For 8 crystals that contain fluorine, the band gap and maximum atomic spin moment were calculated with PBE+U, using GPAW 26.7.0. The results are collected in the table that follows. The atomic positions and cell shapes come from a prior relaxation at the PBEsol level. Unlike the other columns, the mean atomic mass was not calculated but derived from each formula. Whether all of these crystals can be prepared is not something these calculations can settle, and several of them have so far existed only in theory.

```json
[
  {"crystal": "Rb2KVF6", "structure": "Fm-3m", "band gap (eV)": 0.00, "max. spin moment of an atom (μB)": 1.9, "mean atomic mass (u)": 37},
  {"crystal": "LiVF3", "structure": "R-3", "band gap (eV)": 4.09, "max. spin moment of an atom (μB)": 2.6, "mean atomic mass (u)": 23},
  {"crystal": "KNa2CrF6", "structure": "Fm-3m", "band gap (eV)": 4.42, "max. spin moment of an atom (μB)": 2.8, "mean atomic mass (u)": 25},
  {"crystal": "K3CoF6", "structure": "Fm-3m", "band gap (eV)": 0.00, "max. spin moment of an atom (μB)": 3.2, "mean atomic mass (u)": 29},
  {"crystal": "Fe4Se3F5", "structure": "Cmcm", "band gap (eV)": 0.00, "max. spin moment of an atom (μB)": 3.6, "mean atomic mass (u)": 46},
  {"crystal": "FeF2", "structure": "rutile", "band gap (eV)": 2.72, "max. spin moment of an atom (μB)": 3.6, "mean atomic mass (u)": 31},
  {"crystal": "Cs2LiMnF6", "structure": "Fm-3m", "band gap (eV)": 0.00, "max. spin moment of an atom (μB)": 3.9, "mean atomic mass (u)": 44},
  {"crystal": "Li2MnF4", "structure": "Cmmm", "band gap (eV)": 3.81, "max. spin moment of an atom (μB)": 4.6, "mean atomic mass (u)": 21}
]
```

A higher mean atomic mass usually goes along with a smaller band gap, although the pattern is not strict. One departure from the rule concerns KNa2CrF6 and Li2MnF4. Although KNa2CrF6 has the higher mean atomic mass (25 u, compared with 21 u), its band gap of 4.42 eV is larger than the 3.81 eV of Li2MnF4.